Calculated minimum direct gap and mean nearest-neighbour distance of 10 crystals that contain nitrogen. Method r2SCAN, program GPAW.

```
crystal      structure  minimum direct gap (eV)  mean nearest-neighbour distance (Å)
RbN3              R-3m                      4.7                                1.633
AlGaInN3          Imm2                      1.6                                1.970
SiGe5N8          F-43m                      2.5                                1.882
Ba2AuN             R3m                      1.1                                2.945
Ba3Si6N2O12        P-3                      5.6                                1.781
YSc4N5            Immm                      0.9                                2.250
Tl3Se3N            R3m                      0.4                                2.457
InCuNF            P3m1                      0.3                                2.017
Hf3Ge3N8           P-6                      2.1                                1.906
Al3As2N           Imm2                      0.3                                2.100
```

Mean nearest-neighbour distance ranges from 1.633 Å for RbN3 to 2.945 Å for Ba2AuN. Minimum direct gap tends to fall as mean nearest-neighbour distance rises in this table. Ba2AuN and InCuNF go against this. Ba2AuN has the larger mean nearest-neighbour distance (2.945 Å against 2.017 Å) but a larger minimum direct gap (1.1 eV against 0.3 eV).